### Density and mean nearest-neighbour distance across crystals that contain selenium

Below are density and mean nearest-neighbour distance of 16 crystals that contain selenium. None of the values is measured. They were computed in UPET with PET-OMat-S. Unlike the other columns, the mean atomic mass is taken from the formula.

| crystal | structure | density (g/cm³) | mean nearest-neighbour distance (Å) | mean atomic mass (u) |
|---|---|---|---|---|
| Mg8Se3S5 | P3m1 | 2.507 | 2.488 | 37.0 |
| Cu3SeC | Amm2 | 7.278 | 2.115 | 56.3 |
| MgSiSe3 | R-3 | 4.420 | 2.518 | 57.9 |
| MgMnSe2 | Cm | 3.737 | 2.560 | 59.3 |
| MgZnSe2 | Imma | 5.088 | 2.701 | 61.9 |
| Zn3CdSe2S2 | Fmm2 | 4.734 | 2.428 | 66.3 |
| Mg3Ag2Se4 | P-43m | 4.306 | 2.663 | 67.2 |
| Cd4SeS3 | Cm | 4.790 | 2.586 | 78.1 |
| SrZrSe3 | P6_3/mmc | 4.967 | 2.866 | 83.2 |
| CaYScTe2Se2 | P2/m | 4.623 | 2.832 | 83.9 |
| InCuSe2 | R-3m | 6.759 | 2.700 | 84.1 |
| Cd3Se2S | I4/mmm | 6.393 | 2.774 | 87.9 |
| GaCd2AgSe4 | I-42m | 5.360 | 2.544 | 89.8 |
| Cd4TeSe2S | P2/m | 6.251 | 2.715 | 95.9 |
| Cd3Hg2Se3S2 | R3m | 6.011 | 2.626 | 103.9 |
| Sn2Pb6Te3Se5 | Pm | 7.398 | 3.052 | 141.1 |

The largest mean nearest-neighbour distance belongs to Sn2Pb6Te3Se5, at 3.052 Å. The smallest belongs to Cu3SeC, at 2.115 Å. The trend is positive. A higher mean atomic mass usually comes with a larger mean nearest-neighbour distance. Compare GaCd2AgSe4 with MgZnSe2. The mean atomic mass of GaCd2AgSe4 is higher, at 89.8 u against 61.9 u. The mean nearest-neighbour distance of GaCd2AgSe4 is smaller, at 2.544 Å against 2.701 Å. This breaks the trend. One more case is Cd3Hg2Se3S2 against SrZrSe3. For mean atomic mass, Cd3Hg2Se3S2 has 103.9 u and SrZrSe3 has 83.2 u. For mean nearest-neighbour distance, Cd3Hg2Se3S2 has 2.626 Å and SrZrSe3 has 2.866 Å. Cd3Hg2Se3S2 thus combines the higher mean atomic mass with the smaller mean nearest-neighbour distance.